Calculations with HSE06 in VASP 6.6.1 gave the band gaps of 9 crystals that contain oxygen. The table below shows the results. All structures were first relaxed with PBEsol. The values were then calculated on these structures. The mean atomic mass depends only on the formula. The calculations do not affect it.

| crystal | structure | band gap (eV) | mean atomic mass (u) |
|---|---|---|---|
| Ba3Pb2O7 | I4/mmm | 1.210 | 78.2 |
| BaZr2PbO6 | Amm2 | 4.997 | 62.3 |
| CsCaHfNbO6 | F-43m | 3.837 | 54.0 |
| KAgO2 | P2_1/c | 2.028 | 44.7 |
| Ca2TiPbO6 | Fm-3m | 3.689 | 43.1 |
| NiO | P4_2/mmc | 2.300 | 37.3 |
| YScGa2O6 | P2_1/c | 3.974 | 36.9 |
| TiO2 | P6_422 | 5.073 | 26.6 |
| Mg6SiO8 | P6_3mc | 1.879 | 20.1 |

In this table, the band gap and the mean atomic mass show no clear relation. Of the crystals in the table, TiO2 has the largest band gap, at 5.073 eV. Ba3Pb2O7 has the smallest, at 1.210 eV.